Density and volume per atom of crystals of four elements

This table holds the density and volume per atom of 11 crystals of four elements. The numbers come from PBE calculations run in VASP 6.6.1.

```
crystal             density (g/cm³)  volume per atom (Å³)
Li3Cu3AsN (Pmmm)               3.05                  20.4
CrAl3Cd2S8 (R-3m)              3.68                  19.8
Cs5Sr2Bi2Sb (I4mm)             4.40                  52.0
K2CuBiI6 (Fm-3m)               4.41                  41.9
Ga5InSb3As3 (Cm)               5.25                  27.8
Cu6Te2SeS3 (P3m1)              5.47                  20.5
HfTi2WO8 (P-4m2)               6.43                  12.6
ZnIn6GeN8 (P3m1)               6.50                  15.0
YTaPb2O6 (Pmm2)                7.87                  16.5
Fe2Co2Ni7Pt (Pmm2)            10.09                  11.5
NbW2MoC4 (Pmm2)               11.66                  10.8
```

- NbW2MoC4 has the smallest volume per atom of all entries. Cs5Sr2Bi2Sb has the largest volume per atom.
- Crystals with a higher density tend to have a smaller volume per atom.
- Compare K2CuBiI6 (density 4.41 g/cm³, volume per atom 41.9 Å³) with Li3Cu3AsN (density 3.05 g/cm³, volume per atom 20.4 Å³). K2CuBiI6 has the higher density, yet the larger volume per atom.
- K2CuBiI6 is denser than Li3Cu3AsN because its atoms are heavier on average (111.2 u against 37.5 u). This outweighs its larger volume per atom. Density is mean atomic mass divided by volume per atom.
- There is a further exception. Ga5InSb3As3 has a higher density than CrAl3Cd2S8, 5.25 g/cm³ against 3.68 g/cm³. Its volume per atom, however, is larger. The values are 27.8 Å³ for Ga5InSb3As3 and 19.8 Å³ for CrAl3Cd2S8.
- Here the volume per atom does not decide the result. Ga5InSb3As3 has more of it, yet it is the denser crystal. Its atoms weigh 87.8 u on average, those of CrAl3Cd2S8 only 43.9 u. Since density is mean atomic mass over volume per atom, that is the reason.